Here we compare 12 films with (010) faces by their electron affinity, ionisation energy, minimum direct gap and surface energy. Every value comes from an r2SCAN calculation in the unnamed plane-wave code.

```
crystal            crystal structure    film  electron affinity (eV)  ionisation energy (eV)  minimum direct gap (eV)  surface energy (J/m²)
InAgS2(010)                   Pna2_1   4.1 Å                   3.839                     6.2                      2.6                  0.392
CdPbAsP(010)                      Cc   4.3 Å                   4.341                     5.4                      1.3                  0.455
PbO2(010)                       Pbcn  11.9 Å                   7.122                     7.6                      0.6                  1.064
MgZn2O3(010)                    Imm2  19.6 Å                   4.223                     6.3                      2.1                  1.173
Mg2Zn4Te3S3(010)                  Cm  12.4 Å                   3.446                     5.7                      2.3                  0.175
SrSnS2(010)                   P2_1/c  17.5 Å                   2.166                     4.1                      2.0                  0.291
GaIn3P4(010)                      Cm   6.1 Å                   4.595                     5.5                      1.1                  0.779
OsP2(010)                       Pnnm   5.9 Å                   4.888                     5.3                      0.6                  1.962
CdGeN2(010)                   Pna2_1   6.9 Å                   4.491                     5.8                      1.6                  1.601
MgHgS2(010)                       Cm  10.3 Å                   4.200                     6.2                      2.1                  0.454
Cd2Hg3Te3Se2(010)                 Cm   4.6 Å                   3.712                     5.5                      1.8                  0.172
HfSiO4(010)                     Cmmm  13.0 Å                   5.319                     7.5                      2.2                  1.385
```

Where the electron affinity is larger, the surface energy tends to be higher too. The trend does not hold for PbO2(010) and CdGeN2(010). The electron affinity of PbO2(010) (7.122 eV) exceeds that of CdGeN2(010) (4.491 eV), while the surface energy of PbO2(010) (1.064 J/m²) is lower than the 1.601 J/m² of CdGeN2(010).